8 crystals of three elements were calculated with PBE+D3(BJ) in VASP. The table gives their formation energy and volume per atom.

| crystal | structure | formation energy (eV/atom) | volume per atom (Å³) |
|---|---|---|---|
| TiAlO3 | P3m1 | -2.830 | 10.7 |
| NbAsO4 | Pmn2_1 | -1.937 | 14.8 |
| ZnSnO3 | R3m | -1.450 | 12.1 |
| WMoS4 | P2/m | -0.709 | 17.0 |
| Ta4SnSe10 | R3m | -0.635 | 21.9 |
| Ta2SnSe6 | C2/m | -0.605 | 22.8 |
| SnTeS | P-6m2 | -0.102 | 25.3 |
| In3SbP2 | I-4m2 | -0.081 | 28.6 |

The formation energy is highest for In3SbP2 at -0.081 eV/atom and lowest for TiAlO3 at -2.830 eV/atom. A larger volume per atom tends to go with a higher formation energy in this set. The trend breaks for NbAsO4 and ZnSnO3. Although the volume per atom of NbAsO4 is larger, at 14.8 Å³ against 12.1 Å³, its formation energy of -1.937 eV/atom is lower than the -1.450 eV/atom of ZnSnO3. Mean formation energy: -2.072 eV/atom for the 3 entries that contain oxygen, -0.426 eV/atom for the rest.